**Densities of states at the Fermi level of crystals of three elements from calculation**

Below are 9 crystals of three elements. Their densities of states at the Fermi level come from PBE calculations carried out in FLEUR MaX-R8.1. A relaxation with PBEsol preceded these calculations and fixed the structures. Only the mean atomic mass is taken from the formula. The other values are calculated.

```json
[
  {"crystal": "PdPtGe2 (Pmc2_1)", "DOS at the Fermi level (states/eV per atom)": 0.29, "mean atomic mass (u)": 111.7},
  {"crystal": "ZnPb2H6 (I4/mmm)", "DOS at the Fermi level (states/eV per atom)": 0.14, "mean atomic mass (u)": 54.0},
  {"crystal": "Sc3InN (Pm-3m)", "DOS at the Fermi level (states/eV per atom)": 0.46, "mean atomic mass (u)": 52.7},
  {"crystal": "BaZn2As2 (I4/mmm)", "DOS at the Fermi level (states/eV per atom)": 0.04, "mean atomic mass (u)": 83.6},
  {"crystal": "Sc3TlN (Pm-3m)", "DOS at the Fermi level (states/eV per atom)": 0.46, "mean atomic mass (u)": 70.7},
  {"crystal": "AlW2N (P6_3/mmc)", "DOS at the Fermi level (states/eV per atom)": 0.48, "mean atomic mass (u)": 102.2},
  {"crystal": "Sc3GaN (Pm-3m)", "DOS at the Fermi level (states/eV per atom)": 0.43, "mean atomic mass (u)": 43.7},
  {"crystal": "YInN2 (P4/mmm)", "DOS at the Fermi level (states/eV per atom)": 0.01, "mean atomic mass (u)": 57.9},
  {"crystal": "HgPb2H6 (I4/mmm)", "DOS at the Fermi level (states/eV per atom)": 0.17, "mean atomic mass (u)": 69.0}
]
```

Sorting the crystals by mean atomic mass gives no clear pattern in their density of states at the Fermi level. Of all entries, AlW2N has the highest density of states at the Fermi level (0.48 states/eV per atom) and YInN2 has the lowest (0.01 states/eV per atom).